# Electron affinity, minimum direct gap and ionisation energy for a set of films with (11-20) faces

For 8 films with (11-20) faces, the table gives the electron affinity, minimum direct gap and ionisation energy as calculated with PBE+D3. The calculations were run in GPAW 26.7.0. The crystal structures were relaxed beforehand with a different method, PBEsol.

\begin{tabular}{lrrrrr}
\hline
crystal & crystal structure & film & electron affinity (eV) & minimum direct gap (eV) & ionisation energy (eV) \\
\hline
MgGeN2(11-20) & P3m1 & 9.6 Å & 3.9 & 0.9 & 4.80 \\
Cd2AsCl(11-20) & P3m1 & 8.8 Å & 4.4 & 0.7 & 5.11 \\
Hg2AsI(11-20) & R3m & 9.0 Å & 3.7 & 1.4 & 5.12 \\
HgZnTe2(11-20) & P3m1 & 8.9 Å & 3.8 & 1.4 & 5.19 \\
AlGa2P3(11-20) & P3m1 & 5.8 Å & 5.0 & 0.6 & 5.45 \\
Zn2TeSe(11-20) & P3m1 & 6.2 Å & 3.4 & 2.2 & 5.61 \\
Mg2ZnCdO4(11-20) & P3m1 & 6.6 Å & 4.0 & 1.8 & 5.77 \\
ZnS(11-20) & wurtzite & 7.6 Å & 3.4 & 2.8 & 6.24 \\
\hline
\end{tabular}

Crystals with a larger minimum direct gap mostly have a higher ionisation energy as well. This does not hold for MgGeN2(11-20) and AlGa2P3(11-20). Although MgGeN2(11-20) has a larger minimum direct gap, 0.9 eV against 0.6 eV, its ionisation energy of 4.80 eV is lower than the 5.45 eV of AlGa2P3(11-20). Taking the 4 crystals that contain zinc on their own, their ionisation energy averages 5.70 eV, against 5.12 eV for the rest.